**Summary of maximum shift of a host atom and outward shift of the neighbours across point defects in crystals that contain antimony**

This table holds maximum shift of a host atom and outward shift of the neighbours of 13 point defects in crystals that contain antimony, each computed with PET-OMAD-S+D3(BJ) using UPET 0.3.1.

```
crystal     crystal structure                                                defect  max. shift of a host atom (Å)  mean outward shift of neighbours (Å)
BiSb3Te5Se                  –     Sb vacancy (site 3 of 3), sheet, cell of 19 atoms                          2.424                                 -0.49
GaIn3Sb4                 Amm2  Sb vacancy (next to 2 Ga and 2 In), cell of 31 atoms                          0.738                                 -0.11
InAlSb2                 I-42d                          In vacancy, cell of 31 atoms                          0.522                                 -0.51
GaSb                 wurtzite                          Ga vacancy, cell of 35 atoms                          0.449                                 -0.44
GaB3SbAs3                Pmm2      B-on-As antisite (site 2 of 3), cell of 32 atoms                          0.361                                 -0.31
Sb2Se3                   R-3m            Se vacancy (3-fold site), cell of 34 atoms                          0.176                                 -0.13
InSbTe2Se                   –            Te-on-Se antisite, sheet, cell of 35 atoms                          0.162                                  0.10
NaSbTeSe               Pmn2_1                          Na vacancy, cell of 31 atoms                          0.140                                 -0.02
PtSbAs                  P2_13                   Sb-on-As antisite, cell of 48 atoms                          0.117                                  0.09
Sb4Te5Se                   P1     Sb-on-Te antisite (site 1 of 5), cell of 30 atoms                          0.109                                 -0.10
BiSb3Te4S2                R3m     Bi-on-Te antisite (site 3 of 4), cell of 30 atoms                          0.099                                 -0.03
Sb4Te3Se3                  Cm     Te-on-Sb antisite (site 2 of 4), cell of 30 atoms                          0.092                                  0.03
Al3Ga2Sb5                 R3m     Ga-on-Al antisite (site 1 of 3), cell of 30 atoms                          0.014                                 -0.01
```

The maximum shift of a host atom is largest for the Sb vacancy in BiSb3Te5Se and smallest for the Ga-on-Al antisite in Al3Ga2Sb5, at 2.424 Å and 0.014 Å. Where the maximum shift of a host atom is larger, the outward shift of the neighbours is smaller in most cases. The comparison between the Te-on-Se antisite in InSbTe2Se and the Bi-on-Te antisite in BiSb3Te4S2 breaks the pattern. The maximum shift of a host atom is 0.162 Å for the Te-on-Se antisite in InSbTe2Se and 0.099 Å for the Bi-on-Te antisite in BiSb3Te4S2, but the outward shift of the neighbours of the Te-on-Se antisite in InSbTe2Se, 0.10 Å, is larger than the -0.03 Å found for the Bi-on-Te antisite in BiSb3Te4S2.